## Maximum zone-centre phonon frequency without LO shift and mean nearest-neighbour distance for crystals of space group Amm2

The table below lists the maximum zone-centre phonon frequency without LO shift and mean nearest-neighbour distance of 8 crystals of space group Amm2, all calculated with PET-MAD-S 1.6+D3(BJ) in UPET.

| crystal | max. phonon at Γ, no LO shift (cm⁻¹) | mean nearest-neighbour distance (Å) |
|---|---|---|
| Al2B4PN5 | 1689.08 | 1.48 |
| Al2B4AsN5 | 1673.75 | 1.49 |
| Al2B4SbN5 | 1650.35 | 1.52 |
| AlGa2B3N6 | 1489.85 | 1.56 |
| TiMoN2F4 | 1100.51 | 1.79 |
| AlB5Sb6 | 802.17 | 2.18 |
| AlInB2P4 | 680.90 | 2.13 |
| MoGeP2F4 | 671.98 | 1.89 |

Crystals with a higher maximum zone-centre phonon frequency without LO shift mostly have a smaller mean nearest-neighbour distance. Check AlB5Sb6 and MoGeP2F4 for yourself. AlB5Sb6 has the higher maximum zone-centre phonon frequency without LO shift (802.17 cm⁻¹, against 671.98 cm⁻¹ for MoGeP2F4), yet its mean nearest-neighbour distance (2.18 Å) is larger than that of MoGeP2F4 (1.89 Å).

The mean nearest-neighbour distance increases steadily down the group: Al2B4PN5 1.48 Å, Al2B4AsN5 1.49 Å, Al2B4SbN5 1.52 Å. Looking down the mean nearest-neighbour distance column, the largest value belongs to AlB5Sb6 (2.18 Å) and the smallest to Al2B4PN5 (1.48 Å).